### Surface energy and mean nearest-neighbour distance of films with (11-20) faces

The following table reports the surface energy and mean nearest-neighbour distance of 14 films with (11-20) faces. All values were computed at the PET-MAD-S 1.6 level with UPET 0.3.1.

```
crystal            crystal structure    film  surface energy (J/m²)  mean nearest-neighbour distance (Å)
Y2PdPtBi2(11-20)                 R3m   4.7 Å                   1.07                                2.726
AlAg(11-20)                     R-3m   5.8 Å                   1.03                                2.679
AlGa4Sb5(11-20)                  R3m   8.7 Å                   0.59                                2.645
Al3CuAg(11-20)                  P3m1   8.4 Å                   1.01                                2.530
AlIn3P4(11-20)                  P3m1   8.1 Å                   0.66                                2.448
ZnCdSe2(11-20)                  P3m1   4.1 Å                   0.29                                2.429
Sr2N(11-20)                     R-3m   9.6 Å                   0.64                                2.415
ZnSe(11-20)                 wurtzite   4.0 Å                   0.35                                2.373
Zn4CdTe2S3(11-20)                R3m   8.3 Å                   0.29                                2.366
GaInSbN(11-20)                   R3m   3.9 Å                   0.29                                2.096
Si2GeC(11-20)                    R3m  10.0 Å                   0.55                                2.006
CoPdSeO(11-20)                   R3m   4.8 Å                   0.84                                1.995
NbSiC2(11-20)                    R3m   8.0 Å                   2.07                                1.903
GaAlN2(11-20)                    R3m   4.7 Å                   2.30                                1.829
```

The mean surface energy is 0.31 J/m² for the 3 crystals that contain zinc and 1.00 J/m² for the rest of the set. The mean nearest-neighbour distance and the surface energy appear to be unrelated in this table.